Crystals that contain oxygen compared by transverse speed of sound, shear modulus and density

We calculate the transverse speed of sound, shear modulus and density of 6 crystals that contain oxygen. We use PBE and run the calculations in GPAW. The table below shows the results.

```
crystal     structure  transverse speed of sound (km/s)  shear modulus (GPa)  density (g/cm³)
BaSrHfTiO6      F-43m                              3.85                   99            6.671
Ba2ZrSnO6      P4/mmm                              3.74                   91            6.511
Ba2TiSnO6       Fm-3m                              3.85                   96            6.468
LuYP2O8         I-4m2                              3.49                   63            5.196
MgZnO2         P4/mmm                              4.18                   89            5.108
SiO2         P4_12_12                              4.25                   40            2.191
```

SiO2 shows the lowest density, 2.191 g/cm³. BaSrHfTiO6 shows the highest, 6.671 g/cm³. Crystals with a higher shear modulus mostly have a higher density as well. An exception is Ba2TiSnO6 against Ba2ZrSnO6. Its shear modulus is higher (96 GPa against 91 GPa), yet its density is lower (6.468 g/cm³ against 6.511 g/cm³). The 3 crystals that contain barium have a mean density of 6.550 g/cm³. The others have a mean of 4.165 g/cm³.